For 12 crystals of space group Pmc2_1, the maximum atomic spin moment and band gap on the k-point mesh were calculated with r2SCAN, using VASP 6.6.1. The results are collected in the following table. Relaxation of the crystal structures had been carried out earlier, with PBE+U. A gap below 0.1 eV counts as zero. The mean atomic mass was derived from the formula of each crystal rather than from the calculations.

```
crystal     mean atomic mass (u)  max. spin moment of an atom (μB)  gap on the k-point mesh (eV)
Na5VF9                      22.5                              0.97                           0.9
NaCrF5                      24.3                              1.98                           0.8
ScNiBO4                     25.5                              1.70                           2.7
LiLaCr2O6                   34.6                              2.18                           0.0
HfMn3B2O8                   35.2                              4.58                           2.4
CoNi3Ge2O8                  36.3                              2.68                           1.5
CsRbV2F10                   36.4                              0.96                           1.0
NaVSnO4                     36.7                              1.82                           1.0
CsYV2O7                     39.6                              0.00                           2.0
Cs2VCrF10                   39.9                              2.04                           0.0
CaLuMn2O6                   42.1                              3.39                           0.0
MnTl4AgF9                   76.8                              2.83                           1.4
```

No clear relation between the maximum atomic spin moment and the band gap on the k-point mesh appeared in this table. Splitting the table into the 3 crystals that contain chromium and the rest gave mean values of the band gap on the k-point mesh of 0.3 eV and 1.4 eV, respectively.